A table of computed lattice parameter c and volume per atom for crystals of space group R-3c that contain oxygen

We calculated the lattice parameter c and volume per atom of 8 crystals of space group R-3c that contain oxygen with AM05. The runs were done in Quantum ESPRESSO. The table below collects the results. The calculations do not produce the mean atomic mass. We obtain it from the formula of each crystal.

| crystal | mean atomic mass (u) | c (Å) | volume per atom (Å³) |
|---|---|---|---|
| LiBiO3 | 53 | 14.27 | 12.1 |
| YCoO3 | 39 | 12.17 | 10.0 |
| KBiO3 | 59 | 14.39 | 14.9 |
| Lu2O3 | 80 | 14.56 | 13.0 |
| LaCoO3 | 49 | 12.86 | 10.8 |
| MgOsO3 | 53 | 12.57 | 10.3 |
| LiOsO3 | 49 | 13.04 | 9.8 |
| Al2O3 | 20 | 13.02 | 8.6 |

A larger lattice parameter c usually goes with a higher mean atomic mass in this set. LiOsO3 and MgOsO3 form an exception. LiOsO3 leads in lattice parameter c, with 13.04 Å against 12.57 Å. Its mean atomic mass is lower nonetheless, with 49 u against 53 u. Lu2O3 has the largest lattice parameter c in the table, at 14.56 Å. YCoO3 has the smallest, at 12.17 Å. With lattice parameters c of 13.04 Å and 13.02 Å, LiOsO3 and Al2O3 are almost equal in lattice parameter c. Their mean atomic masses, 49 u and 20 u, are well apart.